Below are calculated minimum direct gap and mean nearest-neighbour distance for 14 crystals of space group R3m. Method: rev-vdW-DF2, program: Quantum ESPRESSO 7.5. Keep in mind that some of these crystals exist only on paper. Calculations of this kind don't show which ones can be made.

```
crystal     minimum direct gap (eV)  mean nearest-neighbour distance (Å)
ScBN2                          2.59                                 1.71
BAsN2                          1.40                                 1.71
TiPbSeC                        0.79                                 2.16
GaS                            1.41                                 2.35
SiPbP2                         0.81                                 2.36
Ga2AsBr                        1.17                                 2.56
HfSeS                          0.98                                 2.61
PbSnS2                         0.90                                 2.65
GeSe                           0.46                                 2.67
InBi3S6                        0.72                                 2.74
WTe2                           1.08                                 2.74
GeBi2Te3Se                     0.33                                 2.98
Ge2Bi2Te5                      0.35                                 2.98
SnPbTeSe                       0.18                                 3.09
```

The minimum direct gap hardly differs between BAsN2 (1.40 eV) and GaS (1.41 eV), yet the mean nearest-neighbour distance does: 1.71 Å against 2.35 Å. As a rule, though with exceptions, the mean nearest-neighbour distance is smaller where the minimum direct gap is larger.

WTe2 and TiPbSeC go against this. WTe2 has the larger minimum direct gap of the two (1.08 eV against 0.79 eV), yet its mean nearest-neighbour distance is larger: 2.74 Å against 2.16 Å. A further exception: HfSeS has a larger minimum direct gap than SiPbP2 (0.98 eV and 0.81 eV), and still its mean nearest-neighbour distance of 2.61 Å is larger than the 2.36 Å of SiPbP2.